The workflow computed volume per atom, formation energy and density for 16 crystals of space group I4mm that contain antimony. It used PBEsol as the method and VASP as the program. The results are collected in the following table. The column for mean atomic mass does not come from the calculations. It is derived from the formula of each crystal.

```
crystal	volume per atom (Å³)	formation energy (eV/atom)	mean atomic mass (u)	density (g/cm³)
Ca4SbAs	28.58	-0.92	59.5	3.5
AlGaInSb3	26.55	0.05	96.1	6.0
YAlInSb3	26.60	-0.29	99.3	6.2
Ta3NbGe4Bi2Sb2	19.31	-0.18	132.3	11.4
TaSbO5	18.56	-1.94	54.7	4.9
Sr4Bi3Sb4P	33.32	-0.48	124.6	6.2
Ni6SbTe2	14.82	-0.21	81.0	9.1
Ba4Pd8Sb4PN3	21.10	-0.31	98.0	7.7
Ni6SbS2	12.89	-0.30	59.8	7.7
BaCa2PbBiSbS	32.95	-1.02	112.5	5.7
Na4Zn4Sb2AsP	21.48	-0.32	58.6	4.5
BaFe2SbP	19.95	-0.56	80.4	6.7
TaSbSe5	44.70	0.09	99.7	3.7
TaNb3Ge4Sb2As2	17.69	-0.42	95.3	8.9
KCo2SbAs	20.52	-0.29	70.7	5.7
Ni6SbSe2	13.65	-0.24	70.2	8.5
```

Crystals with a larger volume per atom mostly have a lower density. The tendency does not hold for every pair. For Sr4Bi3Sb4P, the volume per atom is larger than for Na4Zn4Sb2AsP (33.32 Å³ and 21.48 Å³), but the density is higher (6.2 g/cm³ and 4.5 g/cm³). Sr4Bi3Sb4P has the larger volume per atom of the two, yet it is denser than Na4Zn4Sb2AsP. The reason is that its atoms are heavier on average. Its mean atomic mass is 124.6 u, against 58.6 u for Na4Zn4Sb2AsP.